Table of mean nearest-neighbour distance and density for crystals that contain selenium

The table holds mean nearest-neighbour distance and density for 11 crystals that contain selenium. The values come from PBE+D3(BJ) calculations run in VASP. The mean atomic mass column follows directly from each formula. Some of these crystals exist only on paper. Calculations of this kind cannot tell which ones can be made.

| crystal | mean nearest-neighbour distance (Å) | density (g/cm³) | mean atomic mass (u) |
|---|---|---|---|
| Hf2Te2SeS (P3m1) | 2.6894 | 7.7 | 120.5 |
| W2Mo2Se5S3 (P3m1) | 2.4689 | 7.7 | 87.6 |
| Nb2W2Se5S3 (P3m1) | 2.5010 | 7.4 | 87.0 |
| Te2Se (C2) | 2.7177 | 6.4 | 111.4 |
| TaSnSe2S2 (C2/m) | 2.5556 | 6.3 | 87.0 |
| ScSb3Te3Se3 (R3m) | 2.8885 | 6.1 | 103.0 |
| Sb3AsSe6 (Cm) | 2.7837 | 6.0 | 91.4 |
| Sc3BiTe4Se2 (R3m) | 2.8384 | 6.0 | 101.2 |
| SiSnSe3S (P3m1) | 2.5600 | 5.1 | 69.3 |
| Ti2Sn3Se5S5 (P3m1) | 2.5756 | 5.0 | 67.1 |
| Al2SeS (P3m1) | 2.3817 | 3.0 | 41.2 |

Mean nearest-neighbour distance ranges from 2.3817 Å for Al2SeS to 2.8885 Å for ScSb3Te3Se3. On the whole, sorting by mean nearest-neighbour distance also sorts by mean atomic mass, with some departures.

The tendency fails for Ti2Sn3Se5S5 and W2Mo2Se5S3. Although Ti2Sn3Se5S5 has the larger mean nearest-neighbour distance (2.5756 Å against 2.4689 Å), its mean atomic mass is lower (67.1 u against 87.6 u). The trend fails for Sc3BiTe4Se2 and Hf2Te2SeS as well: although Sc3BiTe4Se2 has the larger mean nearest-neighbour distance of the two (2.8384 Å, compared with 2.6894 Å for Hf2Te2SeS), its mean atomic mass of 101.2 u is lower than the 120.5 u of Hf2Te2SeS.